Table of change in volume per atom and distance to the site's neighbours for point defects in crystals that contain tin

This table collects calculated values of change in volume per atom and distance to the site's neighbours for 10 point defects in crystals that contain tin. The calculations used MACE-MPA-0 as implemented in MACE 0.3.16.

| crystal | crystal structure | defect | change in volume (%) | mean distance to neighbours (Å) |
|---|---|---|---|---|
| Si4SnC5 | P3m1 | Sb-doped, cell of 40 atoms | 2.5 | 2.11 |
| Sn3Te2Se | P-3m1 | As-doped, cell of 24 atoms | -1.1 | 2.96 |
| SiGe6Sn5 | P3m1 | 16.7% Sb | 4.4 | 2.81 |
| Cu3Ag3Sn2 | Pmm2 | 8.33% Au | 0.2 | 2.91 |
| GeSn | I-4m2 | 25% As, +1.5% biaxial strain in the (001) plane | 0.4 | 2.71 |
| Si4Ge3Sn | P3m1 | In-doped, cell of 32 atoms | -0.1 | 2.56 |
| Sn2TeS3 | R-3m | As-doped, cell of 24 atoms | 0.5 | 2.74 |
| Si3SnC4 | P3m1 | Sb-doped, −1.5% biaxial strain in the (0001) plane, cell of 32 atoms | 0.5 | 2.17 |
| Cs2SnCl6 | Fm-3m | Al-doped, cell of 36 atoms | -0.1 | 2.37 |
| BaSnO3 | cubic perovskite | 14.3% V | -2.1 | 1.99 |

The change in volume per atom ranges from -2.1 % for BaSnO3 with 14.3% V to 4.4 % for SiGe6Sn5 with 16.7% Sb. The distance to the site's neighbours and the change in volume per atom show no clear relation in this table. Of the crystals in the table, 4 contain silicon. Their change in volume per atom averages 1.8 %, against -0.4 % for the others.